Lattice parameter c, lattice parameter b and volume per atom of crystals of space group Pm that contain ruthenium

The following table contains calculated lattice parameter c, lattice parameter b and volume per atom for 6 crystals of space group Pm that contain ruthenium. The calculations used PBEsol as implemented in SIESTA.

| crystal | c (Å) | b (Å) | volume per atom (Å³) |
|---|---|---|---|
| Pt2Ru2Si3Ge | 6.4309 | 3.1908 | 14.420 |
| Ni2PtRuSi2Ge2 | 6.1799 | 3.2480 | 13.820 |
| NiPd2RuSi4 | 6.2435 | 3.1128 | 13.569 |
| Al2RhRu | 7.2979 | 4.2144 | 13.229 |
| Ni2PtRuSi4 | 6.1258 | 3.1519 | 13.106 |
| CoNi2RuB4 | 5.4249 | 3.0538 | 8.264 |

The lattice parameter c ranges from 5.4249 Å for CoNi2RuB4 to 7.2979 Å for Al2RhRu. The lattice parameter c and the lattice parameter b tend to increase together across the table. Pt2Ru2Si3Ge departs from this tendency: its lattice parameter c is larger than that of Ni2PtRuSi2Ge2 (6.4309 Å against 6.1799 Å), yet its lattice parameter b is smaller (3.1908 Å against 3.2480 Å).